Exercise: comparing minimum direct gaps across crystals of four elements

Here we look at 13 crystals of four elements. Their minimum direct gaps were calculated with GLLB-SC, using GPAW 26.7.0, and are collected in the table. Before these calculations, the structures were relaxed with a different method, PBE. The mean atomic mass is not a result of the calculations. It follows directly from the chemical formula.

| crystal | minimum direct gap (eV) | mean atomic mass (u) |
|---|---|---|
| LiGeBO4 (I-4) | 7.8 | 22 |
| BaZrAl2O6 (R32) | 5.7 | 38 |
| ZrHfTi2O8 (I-4) | 5.6 | 41 |
| Li2NbSbO6 (R-3) | 5.4 | 32 |
| Li3AgBrCl3 (I4mm) | 5.2 | 39 |
| RbTl5BrCl5 (Pmmm) | 4.7 | 114 |
| ZrHfPb2O6 (P4/mmm) | 4.7 | 78 |
| CaTi2PbO6 (P4/mmm) | 3.9 | 44 |
| PbSbAsO6 (P312) | 3.7 | 56 |
| Li2NbBiO6 (R-3) | 3.0 | 41 |
| Tl9Sb2AsS9 (P3m1) | 2.9 | 116 |
| Cs2InCuBr6 (I4/mmm) | 2.1 | 92 |
| AuSn2AsO6 (Pmm2) | 1.8 | 61 |

Crystals with a larger minimum direct gap mostly have a lower mean atomic mass. A case that runs against it is RbTl5BrCl5, whose minimum direct gap of 4.7 eV exceeds the 3.0 eV of Li2NbBiO6, while its mean atomic mass of 114 u is higher than the value for Li2NbBiO6, 41 u. In this set, no crystal has a minimum direct gap above that of LiGeBO4 (7.8 eV), and none has one below that of AuSn2AsO6 (1.8 eV). If we separate the 3 crystals that contain arsenic from the rest, the mean minimum direct gap is 2.8 eV for the first group and 4.8 eV for the second.